Computed maximum shift of a host atom and outward shift of the neighbours of point defects in crystals that contain lithium

The following table holds the maximum shift of a host atom and outward shift of the neighbours of 7 point defects in crystals that contain lithium. All values come from calculations with MEAM in LAMMPS.

| crystal | crystal structure | defect | max. shift of a host atom (Å) | mean outward shift of neighbours (Å) |
|---|---|---|---|---|
| Li11Mg | P-6m2 | Mg vacancy, cell of 47 atoms | 0.03 | 0.01 |
| Li2Mg | Cmcm | Li-on-Mg antisite, cell of 36 atoms | 0.08 | 0.00 |
| LiMg7 | P-6m2 | Mg vacancy (site 2 of 3), +0.5% biaxial strain in the (0001) plane, cell of 47 atoms | 0.04 | 0.00 |
| Li | R-3m | Li vacancy (site 2 of 2), cell of 47 atoms | 0.03 | −0.02 |
| Li3Mg2 | C2/m | Li vacancy (next to 10 Li and 4 Mg), cell of 34 atoms | 0.24 | −0.03 |
| LiMg | Amm2 | Mg vacancy, −1.5% biaxial strain in the (10-10) plane, cell of 31 atoms | 0.13 | −0.04 |
| Li7Mg | P-6m2 | Li vacancy (site 3 of 3), cell of 47 atoms | 0.24 | −0.06 |

In most cases a larger outward shift of the neighbours comes with a smaller maximum shift of a host atom. A comparison of the Li-on-Mg antisite in Li2Mg and the Li vacancy in Li runs against this tendency. The Li-on-Mg antisite in Li2Mg has the larger outward shift of the neighbours of the two (0.00 Å against −0.02 Å), while its maximum shift of a host atom (0.08 Å) is larger than that of the Li vacancy in Li (0.03 Å).